None of the numbers in this table were measured. They are the volume per atom and minimum direct gap of 7 crystals of space group P-6m2 that contain germanium, computed with PBEsol in VASP 6.6.1. Only the mean atomic mass does not come from the calculations, since it is determined by the formula.

```
crystal    volume per atom (Å³)  mean atomic mass (u)  minimum direct gap (eV)
SiGeO4                    18.90                    27                    4.168
Sc2ZnGeO6                 11.27                    32                    0.299
Si5Ge                     20.43                    36                    0.755
KSrGeO3F                  18.96                    38                    2.734
Si3Ge                     20.61                    39                    0.664
GeSnO4                    24.61                    43                    2.017
Ag2GePbO4                 15.63                    70                    0.961
```

The largest minimum direct gap belongs to SiGeO4 (4.168 eV), while Sc2ZnGeO6 has the smallest (0.299 eV). In this table, the volume per atom and the minimum direct gap show no clear relation to each other.